### Calculated density of states near the Fermi level and Fermi velocity for crystals of two elements

Listed here are 12 crystals of two elements together with their density of states near the Fermi level and Fermi velocity. The values were computed with PBE in VASP.

```
crystal     structure  DOS within 0.2 eV of the Fermi level (states/eV per atom)  mean Fermi velocity (×10⁵ m/s)
MgZn            Fd-3m                                                       0.35                            12.2
Cd3Pb            R-3m                                                       0.38                             9.8
NiSb        rock salt                                                       0.66                             8.5
Li3In           Fm-3m                                                       0.40                             8.4
Mg2Ni    antifluorite                                                       0.40                             7.6
IrSn2        fluorite                                                       0.47                             7.2
RhTe2       CdI2 type                                                       0.56                             5.9
CaGa2          P6/mmm                                                       0.49                             5.7
NiMo3      Cu3Au type                                                       0.85                             5.2
FePd           P4/mmm                                                       0.69                             4.6
NiRu3           P-6m2                                                       1.01                             4.1
MoP       zinc blende                                                       0.89                             2.6
```

As a tendency, the crystals whose density of states near the Fermi level is higher show a lower Fermi velocity. One departure from this concerns NiSb and IrSn2. Although the density of states near the Fermi level of NiSb is higher, at 0.66 states/eV per atom against 0.47 states/eV per atom, its Fermi velocity is higher, at 8.5 ×10⁵ m/s against 7.2 ×10⁵ m/s.